Substitution energy, change in volume per atom and distance to the site's neighbours of rhenium-doped crystals

The following table gives calculated values of substitution energy, change in volume per atom and distance to the site's neighbours for 21 rhenium-doped crystals. All values were obtained with MACE-MPA-0 in MACE.

| crystal | crystal structure | defect | substitution energy (eV) | change in volume (%) | mean distance to neighbours (Å) |
|---|---|---|---|---|---|
| Nb3Mo13 | Pm-3m | Re-doped, cell of 32 atoms | 0.05 | −0.2 | 2.74 |
| HfW2 | cubic Laves | Re-doped, cell of 24 atoms | −0.41 | −0.5 | 2.69 |
| WMoSi3Ge | P4mm | Re-doped, cell of 24 atoms | 0.46 | −0.5 | 2.63 |
| WMoSi4 | P2 | Re-doped, cell of 36 atoms | 0.22 | −0.3 | 2.63 |
| W2MoSi6 | C222 | Re-doped, cell of 36 atoms | 0.79 | −0.2 | 2.62 |
| WSi2 | I4/mmm | Re-doped, cell of 27 atoms | 0.15 | −0.3 | 2.62 |
| ZnTe | zinc blende | Re-doped, cell of 32 atoms | 4.05 | −0.4 | 2.62 |
| Co | hcp | Re-doped, cell of 36 atoms | 0.40 | 0.7 | 2.52 |
| Ni | fcc | Re-doped, cell of 27 atoms | 0.11 | 1.5 | 2.50 |
| Mn2Al | I4/mmm | Re-doped, cell of 27 atoms | 0.09 | 1.7 | 2.50 |
| CdAs2 | I4_122 | Re-doped, cell of 24 atoms | 2.80 | −3.7 | 2.46 |
| SiGe | zinc blende | Re-doped, cell of 54 atoms | 3.39 | 0.9 | 2.42 |
| Cu2ZnSnSe4 | I-42m | Re-doped, cell of 40 atoms | 2.63 | −1.1 | 2.41 |
| WSBr | F-43m | Re-doped, cell of 24 atoms | 0.40 | −0.2 | 2.37 |
| Fe2MoB4 | Immm | Re-doped, cell of 35 atoms | 1.36 | −0.4 | 2.37 |
| InP | zinc blende | Re-doped, cell of 32 atoms | 1.66 | −2.0 | 2.36 |
| NbN | WC type | Re-doped, cell of 36 atoms | 2.71 | −0.5 | 2.22 |
| GaN | wurtzite | Re-doped, cell of 36 atoms | 5.22 | 1.2 | 2.03 |
| SrTiO3 | I4/mcm | Re-doped, cell of 40 atoms | 5.31 | 0.8 | 1.98 |
| ZrO2 | P4_2/nmc | Re-doped, cell of 48 atoms | 7.45 | −1.3 | 1.93 |
| SrCaOsH6 | F-43m | Re-doped, cell of 36 atoms | 1.55 | 0.2 | 1.78 |

Of the crystals listed, Re-doped Nb3Mo13 has the largest distance to the site's neighbours, at 2.74 Å, and Re-doped SrCaOsH6 the smallest distance to the site's neighbours, at 1.78 Å. The table shows a broad inverse tendency: where the distance to the site's neighbours is larger, the substitution energy is usually lower. Re-doped ZnTe departs from this tendency. Its distance to the site's neighbours is larger than that of Re-doped WSBr (2.62 Å against 2.37 Å), yet its substitution energy is higher (4.05 eV against 0.40 eV). The mean distance to the site's neighbours is 2.59 Å among the 6 crystals that contain tungsten and 2.32 Å among those that do not. Although the distance to the site's neighbours of Re-doped WMoSi4 (2.63 Å) is close to that of Re-doped ZnTe (2.62 Å), their substitution energy differs markedly: 0.22 eV against 4.05 eV.

These defects are neutral. In each case the energy is for atoms exchanged with the pure elements.